## Crystals of space group R-3m that contain nitrogen: calculated elastic constant C44, elastic constant C13, mean nearest-neighbour distance and elastic constant C11

The table lists the elastic constant C44, elastic constant C13, mean nearest-neighbour distance and elastic constant C11 of 7 crystals of space group R-3m that contain nitrogen. We calculate all values with MACE-MPA-0 in MACE.

```
crystal	C44 (GPa)	C13 (GPa)	mean nearest-neighbour distance (Å)	C11 (GPa)
Hf8B3NO4	80	96.35	2.2981	280.4
GaBiN2	54	97.36	2.2997	127.6
Zr3CrN4	123	152.70	2.2248	393.2
Zr4Ti2NbN7	155	198.39	2.2256	420.5
Ti3Nb2N5	197	215.64	2.1294	466.6
TaCrN2	105	247.77	2.0932	388.6
Ta3CrN4	102	271.62	2.1478	332.2
```

The mean nearest-neighbour distance and the elastic constant C13 run in opposite directions: where the mean nearest-neighbour distance is larger, the elastic constant C13 is usually lower. Compared with Hf8B3NO4, GaBiN2 has a larger mean nearest-neighbour distance (2.2997 Å against 2.2981 Å), yet a higher elastic constant C13 (97.36 GPa against 96.35 GPa), contrary to the trend. The table spans mean nearest-neighbour distance values between 2.0932 Å, for TaCrN2, and 2.2997 Å, for GaBiN2.